## Mean nearest-neighbour distance and density for crystals of space group P2/m

The mean nearest-neighbour distance and density given below for 12 crystals of space group P2/m were obtained from PET-OMat-S calculations performed with UPET 0.3.1.

```
crystal,mean nearest-neighbour distance (Å),density (g/cm³)
TaNbW2,2.7988,15.59
HfTiTaNbN4,2.1993,10.66
Fe2CoNi,2.4345,8.39
Fe3NiAs8,2.3566,7.36
Zr6CN5,2.2935,7.08
CrMoAs4,2.5127,6.75
SiSn3O8,1.9577,6.21
MnNiO2,2.1861,5.78
Ti3TaAl6Ni2,2.5818,5.58
MnGaTe2I,2.7963,5.33
TiAl4Mo,2.6651,4.48
CrWMoO9,1.8869,4.42
```

The mean nearest-neighbour distance ranges from 1.8869 Å for CrWMoO9 to 2.7988 Å for TaNbW2. The density and the mean nearest-neighbour distance do not appear to be correlated in any obvious way for these crystals. TiAl4Mo (4.48 g/cm³) and CrWMoO9 (4.42 g/cm³) differ little in density. Their mean nearest-neighbour distances, 2.6651 Å and 1.8869 Å, are however clearly distinct.